# Calculated density, elastic constant C12, elastic constant C11 and elastic constant C44 of crystals of the CsCl type

For 8 crystals of the CsCl type, we calculated density, elastic constant C12, elastic constant C11 and elastic constant C44 with WC, using GPAW 26.7.0. The results are given in the following table.

| crystal | density (g/cm³) | C12 (GPa) | C11 (GPa) | C44 (GPa) |
|---|---|---|---|---|
| FePt | 15.05 | 256 | 123.3 | 94.12 |
| ZnAu | 14.07 | 137 | 150.8 | 54.98 |
| ZnCu | 8.63 | 132 | 143.2 | 95.57 |
| HfZn | 11.67 | 112 | 161.0 | 86.01 |
| ZnAg | 9.46 | 110 | 121.3 | 63.94 |
| LiAu | 11.52 | 70 | 65.6 | 45.82 |
| ZnIn | 7.38 | 56 | 49.3 | 2.68 |
| LiZn | 4.22 | 38 | 41.0 | 49.40 |

There is a general tendency for the elastic constant C12 to be higher in crystals whose density is higher. Not every pair follows the rule. For LiAu the density is 11.52 g/cm³ and for ZnCu it is 8.63 g/cm³, yet the elastic constant C12 of LiAu (70 GPa) is lower than that of ZnCu (132 GPa). Among these crystals, FePt has the highest density (15.05 g/cm³), while LiZn has the lowest (4.22 g/cm³).